We report here the maximum instantaneous d-shell moment and maximum lasting d-shell moment of 12 crystals of space group Fm-3m that contain oxygen, as calculated at the PBEsol+DMFT level in w2dynamics. Structural relaxation had been performed separately, using HSE06, before the properties were calculated. The DMFT results are for the paramagnetic state at 600 K.

```
crystal,max. instantaneous moment of a d shell (μB),max. lasting moment of a d shell (μB)
Ca2AlRuO6,2.572,2.2
Ba2RuBO6,2.605,2.3
Ca2ScRuO6,2.610,2.3
Ba2AlRuO6,2.627,2.3
Sr2ScRuO6,2.635,2.3
Ba2ScRuO6,2.636,2.3
Ba2LuRuO6,2.664,2.3
Ba2TlRuO6,2.706,2.4
RuPb2BiO6,2.721,2.4
Ba2RuBiO6,2.775,2.5
Sr2RuBiO6,2.791,2.5
Ca2RuBiO6,2.796,2.5
```

Crystals with a larger maximum lasting d-shell moment generally have a larger maximum instantaneous d-shell moment as well. The series Ca2RuBiO6 2.796 μB, Sr2RuBiO6 2.791 μB, Ba2RuBiO6 2.775 μB differs only in one element, taken successively down a group, and the maximum instantaneous d-shell moment falls monotonically along it. The largest maximum instantaneous d-shell moment in the table is that of Ca2RuBiO6 (2.796 μB), and the smallest is that of Ca2AlRuO6 (2.572 μB). Averaged over the 4 crystals that contain bismuth, the maximum instantaneous d-shell moment is 2.771 μB. For the other crystals the mean is 2.632 μB.